# Results for crystals that contain carbon: band gaps

Below are 20 crystals that contain carbon. Their band gaps come from HSE06 calculations run in the unnamed code. All structures used here come from an earlier relaxation with PBE. The mean atomic mass is read off the formula, so it does not depend on the calculations.

```
crystal,structure,band gap (eV),mean atomic mass (u)
TiSiC2,P-4m2,1.62,25
Al2CO,R3m,0.27,20
Si5GeC4,I-4,1.61,26
Hf2CN,P4/mmm,0.00,96
ScIn3C3,P6_3/mmc,1.00,61
Sc2CN,P4/mmm,0.00,29
SiSn3C4,Amm2,1.62,54
KCdCO3F,P-6m2,3.55,33
Nb4CrCN4,R3m,0.00,49
ScAl3C3,P6_3/mmc,0.76,23
ScGa3C3,P6_3/mmc,1.10,41
Si2GeSn3C4,P1,1.20,53
ZrSiC2,P6_3mc,1.28,36
ZrC,R3m,1.27,52
HfC,R3m,1.32,95
TaNbCN,Pmm2,0.00,75
SnC,P6_3mc,1.48,65
GeSnC6,P-42m,1.63,33
KCaCO3F,P-6m2,6.06,23
Cr2CN,P4/mmm,0.00,33
```

Down the group, the band gap goes up at some steps and down at others: ScAl3C3 0.76 eV, ScGa3C3 1.10 eV, ScIn3C3 1.00 eV. The band gaps do not follow the mean atomic masses in any clear way in these data. Taking only the 3 crystals that contain oxygen, the mean band gap comes to 3.29 eV, against 0.93 eV for the remaining ones.